Volume per atom, effective electron mass and formation energy for a set of crystals that contain tantalum

Below are 12 crystals that contain tantalum with their volume per atom, effective electron mass and formation energy. The values come from PBEsol calculations run in CP2K 2026.2.

```
crystal             volume per atom (Å³)  electron mass (mₑ)  formation energy (eV/atom)
Ba3SrTaNbS9 (P3m1)                26.911                 0.3                      −1.603
TaVSb2O10 (Amm2)                  16.168                 0.5                      −1.664
TaSbO5 (I4mm)                     18.898                 0.9                      −1.783
TaVP2O10 (Amm2)                   13.071                 2.3                      −2.104
LuTaPb2O6 (R3)                    15.155                 1.1                      −2.349
YTaGe2O8 (I-4m2)                  11.955                 0.4                      −2.415
TaNbO5 (I4mm)                     18.701                 0.4                      −2.684
K2TaNbO6 (Fm-3m)                  12.639                 0.4                      −2.699
Ca2TaAlO6 (I4/m)                  11.086                 1.1                      −3.174
YTaO4 (P2_1/c)                    12.887                 0.6                      −3.321
YTaO4 (P2_1)                      11.645                 1.3                      −3.331
Y2TaNbO8 (C2)                     12.124                 3.0                      −3.342
```

There is a broad trend in the table. A higher formation energy tends to go with a larger volume per atom, though not in every case. TaVP2O10 and TaNbO5 go against this. Although TaVP2O10 has the higher formation energy of the two (−2.104 eV/atom and −2.684 eV/atom), its volume per atom of 13.071 Å³ is smaller than the 18.701 Å³ of TaNbO5.